Table of minimum direct gaps for crystals that contain oxygen

The minimum direct gaps below were calculated for 17 crystals that contain oxygen with SCAN, using GPAW 26.7.0. The structures were relaxed beforehand with PBEsol, a different method. The mean atomic mass follows from the formula alone and was not calculated.

```
crystal             minimum direct gap (eV)  mean atomic mass (u)
HfO2 (Pca2_1)                           5.1                  70.2
SrCaHf2O6 (Amm2)                        4.8                  58.1
BaHf2PbO6 (Amm2)                        4.3                  79.8
SiGeO4 (P-42_1m)                        3.6                  27.5
Li4SnO4 (P-1)                           3.1                  23.4
SrCaSn2O6 (Amm2)                        3.0                  46.1
TiO2 (P4_2/nmc)                         3.0                  26.6
TiO2 (I4_1/amd)                         2.9                  26.6
SrCaTi2O6 (Amm2)                        2.9                  31.9
LaCuO2 (R-3m)                           2.8                  58.6
HfTiPb2O6 (Amm2)                        2.7                  73.7
SnO2 (P6_222)                           2.6                  50.2
SnO2 (rutile)                           1.6                  50.2
HfSn2O6 (I4/mmm)                        1.6                  56.9
Sr2TiPbO6 (P4/mmm)                      1.6                  52.6
SrMnO3 (I4/mcm)                         1.2                  38.1
ZnO (zinc blende)                       1.1                  40.7
```

There is no clear link between mean atomic mass and minimum direct gap here. Compare SrCaHf2O6 and LaCuO2: nearly equal mean atomic mass (58.1 u, 58.6 u), clearly different minimum direct gap (4.8 eV, 2.8 eV).